**A table of Young's modulus, density of states near the Fermi level and maximum zone-centre phonon frequency without LO shift for crystals of space group Imm2**

The Young's modulus, density of states near the Fermi level and maximum zone-centre phonon frequency without LO shift of 6 crystals of space group Imm2 fill the table below. None of these numbers is measured. The unnamed code computes them all with r2SCAN.

| crystal | Young's modulus (GPa) | DOS within 0.2 eV of the Fermi level (states/eV per atom) | max. phonon at Γ, no LO shift (cm⁻¹) |
|---|---|---|---|
| In2AuSb3 | 22 | 0.4 | 166.2 |
| Cu2GeTe3 | 66 | 0.2 | 219.6 |
| NbMoN2 | 529 | 0.4 | 578.1 |
| VMoN2 | 589 | 0.5 | 642.5 |
| TaVN2 | 616 | 0.1 | 664.5 |
| TaNbN2 | 618 | 0.0 | 595.8 |

- No crystal here has a maximum zone-centre phonon frequency without LO shift above that of TaVN2, 664.5 cm⁻¹, and none falls below that of In2AuSb3, 166.2 cm⁻¹.
- Where the Young's modulus is higher, the maximum zone-centre phonon frequency without LO shift tends to be higher too.
- The trend does not hold for TaNbN2 and VMoN2. The Young's modulus of TaNbN2 (618 GPa) exceeds that of VMoN2 (589 GPa), while the maximum zone-centre phonon frequency without LO shift of TaNbN2 (595.8 cm⁻¹) is lower than the 642.5 cm⁻¹ of VMoN2.